# Crystals of three elements: mean nearest-neighbour distance, density and formation energy

I run optB86b-vdW calculations in VASP for 15 crystals of three elements, and the table shows the resulting mean nearest-neighbour distance, density and formation energy.

```
crystal           mean nearest-neighbour distance (Å)  density (g/cm³)  formation energy (eV/atom)
Y3Mg2Al (P-3m1)                                3.1830            3.745                     -0.2351
TaNbTe8 (P422)                                 2.8927            7.320                     -0.2787
GaInTe2 (I4/mcm)                               2.8592            6.148                     -0.2930
Li2InIr (F-43m)                                2.7209            8.592                     -0.2643
Li2GaIr (F-43m)                                2.5840            8.621                     -0.4079
Ti3NbSi8 (C222)                                2.5413            4.484                     -0.5662
TiSn3S8 (R-3m)                                 2.5148            4.058                     -0.7369
Mg5Se3S2 (I-4m2)                               2.5104            2.821                     -1.3918
In2Ni3Cu (P-6m2)                               2.5092            8.201                     -0.0437
Cr6GeSn (P-3m1)                                2.4618            7.994                      0.1780
Ge7Sn3C2 (Cm)                                  2.3135            5.579                      0.4531
Hf2TaC3 (P-3m1)                                2.2729           13.308                     -0.9827
Ta2WN3 (Amm2)                                  2.2128           15.324                     -1.0143
Si2GeC (R3m)                                   2.0413            3.854                      0.3612
TiSnF6 (Fm-3m)                                 1.9494            3.003                     -3.0623
```

In this table, the formation energy does not follow the density in any clear way. Averaged over the crystals that contain tantalum, 3 in all, the density is 11.984 g/cm³. For the rest it is 5.592 g/cm³. Of all the crystals here, Ta2WN3 comes out with the highest density (15.324 g/cm³), while Mg5Se3S2 has the lowest (2.821 g/cm³).